### Effective electron masses across a set of crystals of space group P2_1/m

None of the values in this table are measured. The effective electron masses of these 6 crystals of space group P2_1/m come from LDA calculations carried out in GPAW 26.7.0. Before these calculations, the structures had been relaxed with rev-vdW-DF2, which is not the method used for the values here. The mean atomic mass follows from the formula of each crystal and was not calculated.

```
crystal    electron mass (mₑ)  mean atomic mass (u)
SrSnO2                   0.92                 59.58
PbCSNCl                  0.88                 60.15
Ge2SeS                   0.24                 64.07
GeSnSeS                  0.21                 75.59
Sn2SeS                   0.19                 87.11
GeBiSbTe4                0.12                130.54
```

The largest effective electron mass in the table belongs to SrSnO2, at 0.92 mₑ, and the smallest to GeBiSbTe4, at 0.12 mₑ. Every crystal holds the opposite place in the ranking by mean atomic mass to its place in the ranking by effective electron mass. Averaged over the 3 crystals that contain germanium, the effective electron mass is 0.19 mₑ, compared with 0.66 mₑ for the remaining ones.